Crystals that contain sulfur: volume per atom, density and formation energy

The volume per atom, density and formation energy of 15 crystals that contain sulfur were calculated with PET-OMat-S, using UPET, and are collected in the table. The mean atomic mass is fixed by the formula and is not an output of the calculations.

```
crystal,structure,volume per atom (Å³),density (g/cm³),mean atomic mass (u),formation energy (eV/atom)
Ti2RuSeS2,C2,15.66,6.00,57,-0.8402
NaAgB2S4,I422,16.53,3.53,35,-0.4137
TaVS8,P422,17.93,4.52,49,-0.4816
Cu4SiGeS6,P1,18.30,4.14,46,-0.3871
InAgS2,R-3m,20.32,5.86,72,-0.3565
GaIn2FeS6,P-6m2,20.82,4.37,55,-0.4051
Se3S,Im-3m,21.31,5.24,67,0.3029
Al2AgS4,I4/mmm,21.74,3.17,41,-0.0413
Ge4SnSe4S,C2/m,23.32,5.39,76,-0.2354
Ba2CaReS6,I4/m,25.27,4.56,69,-1.2369
Na5InSe2S2,P2_1,25.71,2.92,45,-1.0160
Cd2BiAsS6,P-31m,25.98,4.48,70,-0.1894
Cd5Se2S3,Cm,27.58,4.91,82,-0.6341
SnPb2Se2S,I4mm,28.54,7.01,121,-0.5124
Cd4TeS3,Amm2,28.56,4.90,84,-0.5660
```

Cd4TeS3 has the largest volume per atom in the table (28.56 Å³) and Ti2RuSeS2 the smallest (15.66 Å³). There is a general tendency for the mean atomic mass to increase with the volume per atom.

The tendency does not hold for Na5InSe2S2 and InAgS2. Although Na5InSe2S2 has the larger volume per atom of the two (25.71 Å³, 20.32 Å³), its mean atomic mass of 45 u is lower than the 72 u of InAgS2. SnPb2Se2S (28.54 Å³) and Cd4TeS3 (28.56 Å³) are close in volume per atom. Their mean atomic masses, 121 u and 84 u, are not. Splitting the table, the 3 crystals that contain cadmium average 27.37 Å³ in volume per atom, while the others average 21.29 Å³.

Calculations of this kind do not show whether all of these crystals can be made, and some exist only on paper.